**Crystals of the CsCl type: maximum zone-centre phonon frequency without LO shift and volume per atom**

Here we have calculated the maximum zone-centre phonon frequency without LO shift and volume per atom for 8 crystals of the CsCl type, using AM05 as the method and Quantum ESPRESSO as the program, and collected the results in a table.

```
crystal	max. phonon at Γ, no LO shift (cm⁻¹)	volume per atom (Å³)
CsI	47	49.153
CsBr	56	40.728
CsCl	75	35.806
LaMg	204	30.179
YMg	229	26.863
MgTl	153	23.782
InRh	181	16.211
MgRh	288	14.750
```

Of all the crystals listed, CsI has the largest volume per atom (49.153 Å³) and MgRh the smallest (14.750 Å³). The maximum zone-centre phonon frequency without LO shift and the volume per atom generally move in opposite directions here: where the maximum zone-centre phonon frequency without LO shift is higher, the volume per atom is usually smaller.

The comparison of LaMg with MgTl goes against the trend. Although LaMg has the higher maximum zone-centre phonon frequency without LO shift of the two, 204 cm⁻¹ rather than 153 cm⁻¹, its volume per atom is larger: 30.179 Å³ against 23.782 Å³. We see the same kind of exception when we compare YMg with InRh. The maximum zone-centre phonon frequency without LO shift of YMg is higher, 229 cm⁻¹ rather than 181 cm⁻¹, but its volume per atom is larger, with 26.863 Å³ for YMg and 16.211 Å³ for InRh.